**Computed mean nearest-neighbour distance and density of states near the Fermi level for a set of crystals that contain tin**

Table 1 gives calculated values of mean nearest-neighbour distance and density of states near the Fermi level for 9 crystals that contain tin. The calculations used PBE+D3(BJ) and were run in GPAW 26.7.0. Unlike the other columns, the mean atomic mass comes from the formula alone.

| crystal | structure | mean nearest-neighbour distance (Å) | mean atomic mass (u) | DOS within 0.2 eV of the Fermi level (states/eV per atom) |
|---|---|---|---|---|
| ZrSnAs2I2 | P2/m | 2.75 | 102.26 | 0.575 |
| SnTe2 | CdI2 type | 3.03 | 124.64 | 0.537 |
| Sn2TeSe3 | P3m1 | 2.83 | 100.32 | 0.513 |
| VSnS4 | C2/m | 2.41 | 49.65 | 0.441 |
| NbSn2S6 | P-3m1 | 2.54 | 58.08 | 0.267 |
| HfTaSnS6 | P3m1 | 2.53 | 74.50 | 0.259 |
| TaSn2Se2S4 | P-3m1 | 2.57 | 78.28 | 0.253 |
| ZrSnSe4 | C2/m | 2.70 | 87.64 | 0.245 |
| ZrSnSe2S2 | Cm | 2.60 | 72.00 | 0.184 |

The data show a tendency for the mean nearest-neighbour distance and the mean atomic mass to move together. A crystal with a larger mean nearest-neighbour distance mostly has a higher mean atomic mass. One exception concerns Sn2TeSe3 and ZrSnAs2I2. Of the two, Sn2TeSe3 has the larger mean nearest-neighbour distance, at 2.83 Å compared with 2.75 Å. Its mean atomic mass of 100.32 u is nevertheless lower than the 102.26 u found for ZrSnAs2I2. The mean nearest-neighbour distance ranges from 2.41 Å for VSnS4 to 3.03 Å for SnTe2.